### Crystals of four elements: maximum atomic spin moment, volume per atom and density

The table holds calculated maximum atomic spin moment, volume per atom and density. It covers 15 crystals of four elements. The method is PBEsol, and the program is the unnamed code.

| crystal | max. spin moment of an atom (μB) | volume per atom (Å³) | density (g/cm³) |
|---|---|---|---|
| ZnCdCu2O4 (Pmm2) | 0.65 | 10.315 | 7.423 |
| Ca2LiRuO6 (I4/m) | 0.38 | 10.834 | 4.355 |
| TiTa2CrO8 (Imm2) | 2.37 | 10.921 | 7.473 |
| Ta2NbMnO8 (Imm2) | 3.71 | 11.543 | 7.645 |
| TiNbCo8Mo2 (P3m1) | 0.29 | 11.777 | 9.448 |
| Zn2CuAs2O8 (P-1) | 0.61 | 12.040 | 5.009 |
| HfMn3Fe3Si6 (P2) | 1.49 | 12.143 | 7.146 |
| Sr3Ru2SnO9 (P4/mmm) | 1.02 | 12.468 | 6.461 |
| MnGaFeAs (P2_1) | 1.84 | 12.566 | 8.439 |
| Ta4Co6CuRu (Cm) | 0.79 | 12.725 | 13.506 |
| Co4NiAg2Pt (P4/mmm) | 1.77 | 12.749 | 11.482 |
| Ba2CuTeO6 (I4/mmm) | 0.55 | 13.299 | 7.015 |
| InCuSn2O6 (Pmm2) | 0.16 | 13.857 | 6.133 |
| ZrCoN2Cl (F222) | 1.65 | 14.631 | 4.849 |
| KNaFeF4 (I4mm) | 3.24 | 14.747 | 3.119 |

The maximum atomic spin moment ranges from 0.16 μB for InCuSn2O6 to 3.71 μB for Ta2NbMnO8. No clear trend links maximum atomic spin moment and density in these data. For the 5 crystals that contain copper, the maximum atomic spin moment averages 0.55 μB. For all others it averages 1.78 μB.